## Films with (100) faces: mean nearest-neighbour distance, minimum direct gap and surface energy

Below are the mean nearest-neighbour distance, minimum direct gap and surface energy for 10 films with (100) faces. I computed every value with PBEsol in VASP.

| crystal | crystal structure | film | mean nearest-neighbour distance (Å) | minimum direct gap (eV) | surface energy (J/m²) |
|---|---|---|---|---|---|
| Sr2ZrTiO6(100) | I4/m | 11.2 Å | 2.045 | 3.0 | 1.10 |
| ZrHfO4(100) | Pmmn | 5.4 Å | 2.064 | 2.5 | 1.83 |
| TiO2(100) | rutile | 9.2 Å | 1.847 | 2.4 | 0.81 |
| SiO2(100) | P4_12_12 | 10.1 Å | 1.584 | 2.3 | 2.04 |
| Ga3As2N(100) | Imm2 | 3.7 Å | 2.041 | 2.1 | 0.50 |
| Mg2HgTe2Se(100) | Imm2 | 9.0 Å | 2.668 | 1.5 | 0.29 |
| Pb2SeS(100) | P4/nmm | 6.4 Å | 2.693 | 1.0 | 0.51 |
| Cu2AgCl3(100) | I-4m2 | 7.5 Å | 2.277 | 0.9 | 0.03 |
| KCdSb(100) | P4/nmm | 9.6 Å | 3.064 | 0.4 | 0.37 |
| SnPb2Te2Se(100) | Imm2 | 8.9 Å | 2.892 | 0.4 | 0.32 |

Mean minimum direct gap: 2.5 eV over the 4 crystals that contain oxygen, 1.1 eV over all others. On the whole the mean nearest-neighbour distance falls as the minimum direct gap rises, with some exceptions. Compare Sr2ZrTiO6(100) and SiO2(100). The minimum direct gap of Sr2ZrTiO6(100) is larger (3.0 eV against 2.3 eV), and still its mean nearest-neighbour distance is larger (2.045 Å against 1.584 Å).